**Formation energy and density of crystals of space group R-3m**

Each row is one of 6 crystals of space group R-3m, with its formation energy and density as calculated with PET-MAD-S 1.6 in UPET.

```
crystal   formation energy (eV/atom)  density (g/cm³)
Ti8C5                          −0.90             4.56
Zr2V2C3N                       −0.87             6.38
NaCu4Sb2                       −0.11             6.58
Zn6InBi                         0.13             7.73
Si3Pb3N8                        0.30             8.30
GaBiN2                          0.47             9.96
```

The order by density matches the order by formation energy exactly, from the first crystal to the last. Of all the crystals here, GaBiN2 gives the highest density, 9.96 g/cm³, and Ti8C5 the lowest density, 4.56 g/cm³.